## Calculated maximum zone-centre phonon frequency without LO shift, minimum optical phonon frequency and volume per atom for crystals that contain niobium

Using UPET with PET-OMAD-S, we computed the maximum zone-centre phonon frequency without LO shift, minimum optical phonon frequency and volume per atom of 10 crystals that contain niobium. The table summarizes the results.

| crystal | structure | max. phonon at Γ, no LO shift (cm⁻¹) | min. optical phonon at Γ (cm⁻¹) | volume per atom (Å³) |
|---|---|---|---|---|
| ZrTiNb2Si4 | Pmm2 | 394.3 | −46 | 15.766 |
| TaNbV2O10 | P4 | 975.8 | 29 | 13.248 |
| Ti5Nb | P-62m | 280.4 | 98 | 16.897 |
| Ta2Nb2C3 | R3m | 692.6 | 67 | 12.166 |
| Sc2Nb2CuAu | Cm | 254.0 | 57 | 17.765 |
| Ta2NbSi2C5 | Imm2 | 742.9 | −94 | 10.052 |
| NbW5 | Cmmm | 248.0 | 118 | 15.979 |
| Nb3MoN4 | Pm-3m | 487.1 | −360 | 10.364 |
| Ta5NbC3 | P31m | 688.6 | 123 | 13.629 |
| TaNbW2S8 | Pm | 458.8 | 83 | 17.776 |

In this set, the volume per atom is largest for TaNbW2S8 (17.776 Å³) and smallest for Ta2NbSi2C5 (10.052 Å³). Broadly, a higher maximum zone-centre phonon frequency without LO shift goes with a smaller volume per atom in this set. TaNbW2S8 runs against this trend: its maximum zone-centre phonon frequency without LO shift is higher than that of NbW5 (458.8 cm⁻¹ against 248.0 cm⁻¹), yet its volume per atom, at 17.776 Å³, is larger than the 15.979 Å³ of NbW5. Another exception is TaNbV2O10. Compared with Nb3MoN4, it has a higher maximum zone-centre phonon frequency without LO shift, 975.8 cm⁻¹ against 487.1 cm⁻¹, yet a volume per atom that is larger, 13.248 Å³ against 10.364 Å³. Averaged over the 3 entries that contain carbon, the volume per atom is 11.949 Å³. For the rest it is 15.399 Å³. Negative entries in the phonon table stand for imaginary frequencies, so the structure is not stable in this form.